The following table gives change in volume per atom, distance to the site's neighbours and maximum gap near the Fermi level for 12 point defects in crystals that contain oxygen. The values were obtained with HISS, as implemented in the unnamed plane-wave code.

```
crystal,crystal structure,defect,change in volume (%),mean distance to neighbours (Å),max. gap near the Fermi level (eV)
Bi2SeO2,I4/mmm,"Si-doped, cell of 25 atoms",0.99,3.54,0.7
Ta2O5,Cmmm,2% Se,0.34,2.52,2.9
YAlO3,Pnma,4.17% P,4.46,2.21,3.4
TiO2,I4_1/amd,25% Pd,0.41,1.96,3.6
In2CdO4,spinel,25% Ga,-4.65,2.03,3.7
SrWO4,I4_1/a,"Lu-doped, cell of 24 atoms",-6.38,2.38,4.0
CaGe2O5,P-1,10% Se,8.72,2.37,4.2
La2MgGeO6,R-3,"Sb-doped, cell of 70 atoms",2.23,2.06,4.9
SrO2,Cmcm,12.5% Ba,2.70,2.63,5.3
GdTaO4,C2/c,"S-doped, cell of 24 atoms",6.08,2.35,5.5
TiZnO3,R-3,"Cd-doped, cell of 40 atoms",1.81,2.25,5.6
Mg2GeO4,spinel,"Cd-doped, cell of 56 atoms",1.59,2.21,6.0
```

Within this set, knowing the maximum gap near the Fermi level of a crystal says little about its distance to the site's neighbours.